The table lists the band gap and lattice parameter a of 8 crystals of space group P312, calculated with PBE in CP2K.

```
crystal   band gap (eV)   a (Å)
LaHfTaO6           4.46  5.3902
CaHfMoO6           2.55  5.3149
CaMoSnO6           1.90  5.3587
PbBiSbO6           0.60  5.6137
TaNbAl10           0.00  5.0053
Al10WMo            0.00  4.9045
NbAl10W            0.00  4.9489
NbAl10Mo           0.00  4.9526
```

Of all entries, the lattice parameter a is largest for PbBiSbO6, at 5.6137 Å, and smallest for Al10WMo, at 4.9045 Å. Crystals with a larger band gap tend to have a larger lattice parameter a as well.

The tendency does not hold for CaHfMoO6 compared with PbBiSbO6. Although the band gap of CaHfMoO6 is larger, 2.55 eV as opposed to 0.60 eV, its lattice parameter a of 5.3149 Å is smaller than the 5.6137 Å of PbBiSbO6. The 4 crystals that contain oxygen have a mean lattice parameter a of 5.4194 Å, compared with 4.9528 Å for the rest. Calculations at the PBE level typically yield band gaps below the measured values. It should be borne in mind that such calculations do not show whether every crystal listed can be synthesised. Some are known only as computed structures.